**Comparison of crystals that contain sulfur by mean nearest-neighbour distance and density**

Runs with r2SCAN in VASP 6.6.1 give the mean nearest-neighbour distance and density of 12 crystals that contain sulfur shown below.

| crystal | structure | mean nearest-neighbour distance (Å) | density (g/cm³) |
|---|---|---|---|
| PbS | CsCl type | 3.150 | 8.26 |
| Hg2TeS | R-3m | 2.867 | 9.42 |
| Cd2Hg2Te2SeS | Pmm2 | 2.672 | 6.57 |
| Sn4Se5S3 | Cm | 2.642 | 5.16 |
| CdPbS2 | P3m1 | 2.617 | 5.32 |
| Hg3SeS2 | Cm | 2.589 | 7.54 |
| Zn4SnS5 | R-3m | 2.574 | 5.08 |
| Mg3Zn2Cd3S8 | Pm | 2.410 | 3.63 |
| ZnCuTeS | R3m | 2.353 | 5.41 |
| Ga4SeS3 | Pm | 2.338 | 3.99 |
| Li2ZnGeSe2S2 | Fmm2 | 2.328 | 3.65 |
| Cu2AgAsS4 | I-4 | 2.291 | 4.66 |

As a rule, where the density is higher, the mean nearest-neighbour distance is larger too. Compare Cu2AgAsS4 with Mg3Zn2Cd3S8: the density of Cu2AgAsS4 is higher at 4.66 g/cm³ (against 3.63 g/cm³), but its mean nearest-neighbour distance of 2.291 Å is smaller than the 2.410 Å of Mg3Zn2Cd3S8. At the top in mean nearest-neighbour distance stands PbS with 3.150 Å, at the bottom Cu2AgAsS4 with 2.291 Å.